For 9 crystals that contain oxygen, I calculated the band gaps with revPBE in Quantum ESPRESSO, and the results are in the table below. All structures had been relaxed beforehand with PBE. Only the mean atomic mass is not a result of the calculations, since it follows from the formula.

| crystal | band gap (eV) | mean atomic mass (u) |
|---|---|---|
| Na4TaO4 (I4/m) | 0.00 | 37 |
| ZrHfSi2O8 (I-4) | 4.32 | 38 |
| TiNbVO6 (Cm) | 0.00 | 32 |
| NiO (R-3m) | 0.82 | 37 |
| VO2 (rutile) | 0.00 | 28 |
| TaBrO2 (P4/mmm) | 1.35 | 73 |
| NaLiTi4O6 (P-3m1) | 0.00 | 26 |
| ZrHfTi2O8 (C222) | 2.25 | 41 |
| Y2O3 (P-3m1) | 4.25 | 45 |

Where the band gap is larger, the mean atomic mass tends to be higher too. ZrHfSi2O8 doesn't follow this. Its band gap is larger than that of TaBrO2 (4.32 eV against 1.35 eV), yet its mean atomic mass, 38 u, is lower than the 73 u of TaBrO2.